# Table of band gap, density and volume per atom for crystals of space group I-42m that contain phosphorus

Here are calculated band gap, density and volume per atom for 9 crystals of space group I-42m that contain phosphorus. The calculations were done with PBEsol in VASP. Mean atomic masses are not from the calculations but from the formulas.

| crystal | band gap (eV) | density (g/cm³) | volume per atom (Å³) | mean atomic mass (u) |
|---|---|---|---|---|
| Au3PTe4 | 0.000 | 8.098 | 29.0 | 141.5 |
| Al4Bi2SbP | 0.516 | 5.043 | 27.9 | 84.8 |
| In4AsP3 | 0.319 | 4.992 | 26.1 | 78.4 |
| In2CdSnP4 | 0.457 | 4.806 | 25.2 | 73.1 |
| Ga4As3P | 0.756 | 5.048 | 22.0 | 66.8 |
| Al4AsP3 | 1.275 | 2.720 | 21.0 | 34.5 |
| Ga4AsP3 | 1.288 | 4.483 | 20.7 | 55.8 |
| Ga4AsPN2 | 0.000 | 5.398 | 15.9 | 51.6 |
| B4AsP3 | 1.077 | 3.641 | 12.0 | 26.4 |

As a rule, the larger the band gap, the lower the density, although the trend is not strict. Ga4As3P does not fit the trend. Compared with In4AsP3, its band gap is larger (0.756 eV against 0.319 eV), while its density is higher (5.048 g/cm³ against 4.992 g/cm³). Averaged over the 6 crystals that contain arsenic, the band gap is 0.786 eV, against 0.324 eV for the rest. I do not find a consistent direction in the band gap along B4AsP3 1.077 eV, Al4AsP3 1.275 eV, Ga4AsP3 1.288 eV, In4AsP3 0.319 eV, even though only one element moves down its group. With PBEsol, the calculated band gaps usually come out smaller than the measured values. Whether these crystals can all be made is outside what the calculations show, and a few of them exist only on paper.